# Data for point defects in crystals that contain indium: maximum gap near the Fermi level, distance to the site's neighbours and change in volume per atom

The table below lists the maximum gap near the Fermi level, distance to the site's neighbours and change in volume per atom of 13 point defects in crystals that contain indium, as I calculated them with r2SCAN in VASP 6.6.1.

| crystal | crystal structure | defect | max. gap near the Fermi level (eV) | mean distance to neighbours (Å) | change in volume (%) |
|---|---|---|---|---|---|
| GaIn3P4 | R3m | 25% Se | 0.27 | 2.5889 | 6.679 |
| Al2Ga3InN6 | Pm | Pb-doped, cell of 24 atoms | 1.04 | 2.2278 | 5.677 |
| Ga3In4AsP6 | Cm | Sn-doped, cell of 28 atoms | 0.71 | 2.6773 | 2.559 |
| In2O3 | R-3c | 16.7% N | 0.97 | 2.2496 | 1.998 |
| Sc2InN3 | C2/m | 16.7% C | 0.44 | 2.3342 | 1.870 |
| Al5InP6 | C222 | Si-doped, cell of 24 atoms | 1.27 | 2.4717 | 0.986 |
| AlGaIn2P4 | P-4m2 | 12.5% Sn | 1.45 | 2.5819 | 0.633 |
| Al2Ga3InP6 | Pmm2 | Zn-doped, cell of 24 atoms | 1.52 | 2.3607 | −0.334 |
| AlGaIn2As4 | P3m1 | Zn-doped, cell of 32 atoms | 0.41 | 2.4848 | −0.374 |
| Ga2InP3 | P3m1 | Zn-doped, cell of 24 atoms | 1.50 | 2.3783 | −0.379 |
| Al2In2Sb3As | Pmm2 | 12.5% Ti | 0.42 | 2.7345 | −0.537 |
| InN | zinc blende | Ti-doped, cell of 32 atoms | 0.28 | 1.9561 | −1.089 |
| CuInS2 | P-4m2 | 25% Zn | 0.73 | 2.3538 | −3.322 |

- The maximum gap near the Fermi level of Zn-doped Al2Ga3InP6, 1.52 eV, is the largest in the table, and that of GaIn3P4 with 25% Se, 0.27 eV, is the smallest.
- There is no clear tendency linking the distance to the site's neighbours with the maximum gap near the Fermi level among these crystals.
- A mean maximum gap near the Fermi level of 1.12 eV is found for the 6 crystals that contain phosphorus, against 0.61 eV for the remaining ones.
- A similar distance to the site's neighbours does not mean a similar maximum gap near the Fermi level here: Zn-doped Ga2InP3 (2.3783 Å) and CuInS2 with 25% Zn (2.3538 Å) have a maximum gap near the Fermi level of 1.50 eV and 0.73 eV.